Using the unnamed code at the r2SCAN level, I obtained the density and elastic constant C11 of 8 crystals of three elements, as listed below.

| crystal | structure | density (g/cm³) | C11 (GPa) |
|---|---|---|---|
| ZnIn2Ag | Heusler | 7.98 | 44.1 |
| CdHg2Se3 | P3m1 | 7.08 | 74.3 |
| Zn2HgTe3 | P6_3mc | 6.42 | 71.4 |
| GaInSe3 | R32 | 5.91 | 109.3 |
| Ga4Sb3As | P-43m | 5.48 | 91.9 |
| TiAl6W | P4/mmm | 5.40 | 239.6 |
| NbAl5Ni2 | I4/mmm | 5.19 | 276.2 |
| GaAlP2 | P-4m2 | 3.23 | 171.7 |

Among these crystals, the density of ZnIn2Ag is highest, at 7.98 g/cm³, while that of GaAlP2 is lowest, at 3.23 g/cm³. In most cases, the crystal with the higher density has the lower elastic constant C11. Not every pair follows this. For CdHg2Se3 the density is 7.08 g/cm³ and for Zn2HgTe3 it is 6.42 g/cm³, so CdHg2Se3 has the higher density, yet the elastic constant C11 of CdHg2Se3, 74.3 GPa, is higher than that of Zn2HgTe3, 71.4 GPa. Of the crystals in the table, 3 contain aluminium. Their mean density is 4.61 g/cm³, against 6.57 g/cm³ for the remaining ones.